Here we look at 10 crystals of space group Cmcm that contain sulfur. Their lattice parameter a, band gap and formation energy were calculated with PBE, using Quantum ESPRESSO 7.5, and are given in the table.

```
crystal   a (Å)  band gap (eV)  formation energy (eV/atom)
CaCoSO    3.646          0.000                      -1.395
CaFeSO    3.703          0.000                      -1.473
KZrCuS3   3.761          0.626                      -1.295
SrCuBiS3  4.006          1.487                      -0.906
CuS       3.774          0.000                      -0.201
MnSO4     5.337          1.571                      -1.426
CuBiSCl2  4.078          0.642                      -0.600
ZrTlCuS3  3.740          0.637                      -1.017
LiZrCuS3  3.652          0.503                      -1.187
ZrCuAgS3  3.672          0.531                      -0.803
```

Of all the crystals in the table, MnSO4 has the largest lattice parameter a (5.337 Å) and CaCoSO the smallest (3.646 Å). Most of the time, the crystals whose lattice parameter a is larger are also the ones whose band gap is larger. This does not hold for CuS and ZrCuAgS3, though: the lattice parameter a of CuS is larger (3.774 Å compared with 3.672 Å), yet its band gap is smaller than that of ZrCuAgS3 (0.000 eV compared with 0.531 eV). CaFeSO compared with LiZrCuS3 does not follow the tendency either. With 3.703 Å against 3.652 Å, CaFeSO has the larger lattice parameter a, yet CaFeSO has a band gap of 0.000 eV, which is smaller than the 0.503 eV we got for LiZrCuS3. The lattice parameter a is almost the same for CaFeSO (3.703 Å) and ZrTlCuS3 (3.740 Å), while the band gap differs clearly: 0.000 eV against 0.637 eV.